The table collects MACE-MPA-0 results from MACE for the outward shift of the neighbours, maximum shift of a host atom and defect formation energy of 14 oxygen vacancies.

```
crystal     crystal structure                                                    defect  mean outward shift of neighbours (Å)  max. shift of a host atom (Å)  defect formation energy (eV)
CaCdBi4O12                 Pm                 O vacancy (site 6 of 8), cell of 35 atoms                                 0.112                           0.57                          0.89
Ba2NaOsO6               Fm-3m                               O vacancy, cell of 29 atoms                                 0.165                           0.67                          2.92
Zr4HfO10                 I4/m                O vacancy (next to 4 Zr), cell of 44 atoms                                 0.175                           0.47                          3.21
SiGe3O8                  C2/m                 O vacancy (site 3 of 3), cell of 35 atoms                                 0.091                           0.35                          4.26
MgZnO2                   P3m1                 O vacancy (site 5 of 6), cell of 47 atoms                                -0.230                           0.31                          4.28
NbPO5                  P4/nmm                O vacancy (next to 1 Nb), cell of 27 atoms                                 0.260                           0.26                          4.76
Ta3NbO10                   Pm                O vacancy (site 8 of 10), cell of 27 atoms                                 0.142                           0.16                          5.42
ZrHf3O8                 I-42m                 O vacancy (site 1 of 2), cell of 23 atoms                                -0.037                           0.21                          5.77
ScInSi2O7                  C2                 O vacancy (site 1 of 4), cell of 32 atoms                                -0.105                           0.57                          6.15
YScTa2O8                   P2  O vacancy (next to 1 Sc, 1 Ta and 1 Y), cell of 23 atoms                                 0.090                           0.14                          6.59
MgSiO3                   Pnma                O vacancy (next to 2 Si), cell of 39 atoms                                 0.123                           0.13                          6.62
Mg2Al3GaO8                 Cm                 O vacancy (site 1 of 8), cell of 27 atoms                                -0.037                           0.29                          7.06
Al3GaO6                    Cm                 O vacancy (site 5 of 6), cell of 39 atoms                                 0.041                           0.19                          7.12
MgAl2O4                spinel                               O vacancy, cell of 27 atoms                                -0.095                           0.20                          8.05
```

The defect formation energy ranges from 0.89 eV for the O vacancy in CaCdBi4O12 to 8.05 eV for the O vacancy in MgAl2O4. Crystals with a larger maximum shift of a host atom tend to have a lower defect formation energy, although the trend is not strict. Compared with the O vacancy in Ta3NbO10, the O vacancy in Mg2Al3GaO8 has a larger maximum shift of a host atom (0.29 Å against 0.16 Å) but a higher defect formation energy (7.06 eV against 5.42 eV), contrary to the trend. The 3 crystals that contain aluminium have a mean defect formation energy of 7.41 eV, and the others one of 4.62 eV. The energies given here are for neutral defects, with the pure elements as the source and sink of atoms.